# Maximum gap near the Fermi level and maximum atomic spin moment across point defects in crystals that contain tantalum

We calculated the maximum gap near the Fermi level and maximum atomic spin moment of 7 point defects in crystals that contain tantalum. The method was PBEsol, and the runs were done in the unnamed plane-wave code.

| crystal | crystal structure | defect | max. gap near the Fermi level (eV) | max. spin moment of an atom (μB) |
|---|---|---|---|---|
| Ta2NiO6 | P4_2/mnm | Al-doped, cell of 36 atoms | 0.65 | 1.392 |
| Ta2O5 | Cmmm | 8.33% Mo | 1.69 | 0.522 |
| K2TaSbO6 | Fm-3m | close pair of N dopants, cell of 40 atoms | 1.16 | 0.623 |
| Ba3SrTa2O9 | P6_3/m | Cl-doped, cell of 30 atoms | 3.34 | 0.164 |
| LuYTa2O8 | C2 | far pair of N dopants, cell of 24 atoms | 2.96 | 0.508 |
| TaAlO4 | Pbcn | Ta vacancy, cell of 47 atoms | 2.27 | 0.686 |
| ScTaO4 | P2/c | Ca-doped, cell of 24 atoms | 4.08 | 0.111 |

Put the maximum gap near the Fermi level next to the maximum atomic spin moment. Where the maximum gap near the Fermi level is larger, the maximum atomic spin moment is mostly smaller. Not every pair follows this. For the Ta vacancy in TaAlO4, the maximum gap near the Fermi level is 2.27 eV, above the 1.69 eV of Ta2O5 with 8.33% Mo. But the maximum atomic spin moment of the Ta vacancy in TaAlO4 is 0.686 μB, which is larger than the 0.522 μB of Ta2O5 with 8.33% Mo. In the table, Al-doped Ta2NiO6 has the largest maximum atomic spin moment. That value is 1.392 μB. At the other end sits Ca-doped ScTaO4, with 0.111 μB.